This record gives calculated effective electron masses for 14 crystals that contain indium. The calculations were run in Quantum ESPRESSO with LDA. The crystal structures had been relaxed with PBE beforehand. The mean atomic mass was not a result of the calculations. It followed from the chemical formula.

| crystal | mean atomic mass (u) | electron mass (mₑ) |
|---|---|---|
| Al3In3SbAs3P2 (P31m) | 69.5 | 0.04 |
| YScIn2N4 (P-1) | 52.4 | 0.13 |
| GaInO3 (R32) | 46.5 | 0.16 |
| AlGaIn2O6 (R3) | 42.2 | 0.21 |
| AlInO3 (R32) | 38.0 | 0.25 |
| AlGaInN3 (P3m1) | 42.3 | 0.26 |
| ScGaIn2O6 (R3) | 44.0 | 0.26 |
| AlInO3 (R3c) | 38.0 | 0.28 |
| Al2GaInO6 (R3) | 33.5 | 0.28 |
| ScGaInN3 (P3m1) | 45.3 | 0.33 |
| Y2Sc2InN5 (R3m) | 45.3 | 0.35 |
| Y2ScInN4 (C2/m) | 49.2 | 0.38 |
| YScInN3 (P3m1) | 48.5 | 0.48 |
| Ga2InBiO6 (R-3) | 55.9 | 0.77 |

The mean atomic mass did not follow the effective electron mass in any evident way. The effective electron mass ranged from 0.04 mₑ for Al3In3SbAs3P2 to 0.77 mₑ for Ga2InBiO6.